Calculated outward shift of the neighbours and maximum gap near the Fermi level of point defects in crystals that contain aluminium

I calculated outward shift of the neighbours and maximum gap near the Fermi level for 9 point defects in crystals that contain aluminium with r2SCAN, using VASP 6.6.1. The results are collected in the table below.

| crystal | crystal structure | defect | mean outward shift of neighbours (Å) | max. gap near the Fermi level (eV) |
|---|---|---|---|---|
| ScAl2N3 | Cm | Al-on-Sc antisite (site 2 of 2), cell of 36 atoms | -0.155 | 4.00 |
| ScAl2InO6 | R3 | Al vacancy (site 1 of 2), cell of 39 atoms | 0.181 | 3.39 |
| AlInO3 | R3c | In-on-Al antisite, cell of 40 atoms | 0.162 | 3.10 |
| GaAlN2 | R3m | N vacancy (next to 3 Al and 1 Ga), cell of 27 atoms | -0.016 | 2.54 |
| AlGaAg2Se4 | I-4 | Ag-on-Ga antisite, cell of 32 atoms | 0.148 | 1.21 |
| YScAl2N4 | P2/m | Sc-on-Al antisite (site 2 of 2), cell of 32 atoms | 0.075 | 0.93 |
| Al2GaAs3 | Cm | As vacancy (site 3 of 6), cell of 35 atoms | -0.206 | 0.76 |
| Sc3AlGaN5 | I4mm | Sc-on-Al antisite, cell of 50 atoms | 0.092 | 0.73 |
| Al4SbAs2P | Pmm2 | P-on-Al antisite (next to 2 As, 1 P and 1 Sb), cell of 32 atoms | 0.059 | 0.33 |

The largest value of outward shift of the neighbours in this set, 0.181 Å, is that of the Al vacancy in ScAl2InO6. The smallest, -0.206 Å, is that of the As vacancy in Al2GaAs3. In this table, knowing the outward shift of the neighbours of a crystal tells me little about its maximum gap near the Fermi level.